Calculations with SevenNet-l3i5 in SevenNet 0.13.0 supply the change in volume per atom and substitution energy of 9 point defects in crystals that contain oxygen, which the following table sets side by side.

| crystal | crystal structure | defect | change in volume (%) | substitution energy (eV) |
|---|---|---|---|---|
| ScZnInO4 | R3m | B-doped, cell of 28 atoms | -0.63 | -0.571 |
| Ba2SnO4 | I4/mmm | Pb-doped, cell of 35 atoms | 1.53 | 2.553 |
| GdTaO4 | C2/c | F-doped, cell of 24 atoms | 1.41 | 1.016 |
| ZrHfSi2O8 | I-4 | N-doped, cell of 24 atoms | 0.14 | 4.938 |
| ScAlO3 | R32 | F-doped, cell of 40 atoms | 0.69 | 0.816 |
| MgZnSn2O6 | R3 | Al-doped, cell of 40 atoms | -0.88 | -2.503 |
| RuO2 | P4_2/mnm | Br-doped, cell of 24 atoms | 3.17 | 2.944 |
| MgZnO2 | Pm | Cu-doped, cell of 24 atoms | 0.04 | 4.861 |
| CuPb2TeO6 | I4/m | F-doped, cell of 50 atoms | 3.86 | -1.890 |

The change in volume per atom and the substitution energy show no clear relation in this table. N-doped ZrHfSi2O8 has the highest substitution energy in the table, 4.938 eV, while Al-doped MgZnSn2O6 has the lowest, -2.503 eV.

The defects are neutral, and their energies refer to atoms exchanged with the pure elements.